For 8 point defects in crystals that contain oxygen, the maximum shift of a host atom, defect formation energy and outward shift of the neighbours were calculated with PET-OMat-S+D3(BJ), using UPET 0.3.1, and the results are collected in the following table.

| crystal | crystal structure | defect | max. shift of a host atom (Å) | defect formation energy (eV) | mean outward shift of neighbours (Å) |
|---|---|---|---|---|---|
| YGa2InO6 | R3 | In-on-Y antisite, cell of 40 atoms | 0.073 | 4.8 | -0.046 |
| LiO | P-62m | Li vacancy (site 2 of 2), cell of 35 atoms | 0.134 | 3.7 | 0.086 |
| ScInSi2O7 | C2 | Si vacancy, cell of 32 atoms | 1.121 | 15.0 | 0.304 |
| HfO2 | P2_1/c | O vacancy (4-fold site), cell of 23 atoms | 0.060 | 1.1 | -0.006 |
| HfTiO4 | Pmma | Ti-on-Hf antisite, cell of 24 atoms | 0.108 | 1.1 | -0.108 |
| SrTiO3 | I4/mcm | Sr vacancy, cell of 29 atoms | 0.235 | 9.1 | 0.042 |
| MgScGaO4 | R3m | Sc-on-Mg antisite, cell of 28 atoms | 0.069 | -1.0 | 0.010 |
| GaInCu2O4 | Pmma | Ga vacancy, cell of 31 atoms | 0.220 | 6.7 | 0.203 |

- The outward shift of the neighbours ranges from -0.108 Å for the Ti-on-Hf antisite in HfTiO4 to 0.304 Å for the Si vacancy in ScInSi2O7.
- The outward shift of the neighbours and the maximum shift of a host atom rise together in most cases, though not in every pair of crystals.
- The O vacancy in HfO2 departs from this tendency. Its outward shift of the neighbours is larger than that of the Ti-on-Hf antisite in HfTiO4 (-0.006 Å against -0.108 Å), yet its maximum shift of a host atom is smaller (0.060 Å against 0.108 Å).
- A mean outward shift of the neighbours of 0.154 Å is found for the 3 crystals that contain indium, as against 0.005 Å for the rest of the table.

Only neutral defects are treated here, and their energies are referenced to the pure elements with which atoms are exchanged.